This page collects calculated band gap and minimum optical phonon frequency for 9 crystals of three elements. The calculations were carried out in SIESTA 5.4.2 at the AM05 level.

```
crystal,structure,band gap (eV),min. optical phonon at Γ (cm⁻¹)
CdSO4,Pmn2_1,3.020,58.92
ScBN2,P3m1,1.950,192.79
MgSiN2,R3m,1.449,193.84
ZrPtGe,half-Heusler,1.244,182.95
Ga2CS,R3m,0.862,98.37
Sn3Te2Se,P-3m1,0.000,20.16
CdCuO2,P4/mmm,0.000,-169.78
CoAsO3,P4mm,0.000,-264.81
MgHg2O3,Cmc2_1,0.000,31.65
```

When the crystals are compared by band gap, those with the larger values are mostly found to have a higher minimum optical phonon frequency too. CdSO4 and MgSiN2 go against this. Although the band gap of CdSO4 (3.020 eV) is larger than that of MgSiN2 (1.449 eV), a lower minimum optical phonon frequency is obtained for CdSO4: 58.92 cm⁻¹ against 193.84 cm⁻¹.

Where a phonon frequency in the table is shown with a minus sign, an imaginary frequency is meant, and the structure is not stable in this form.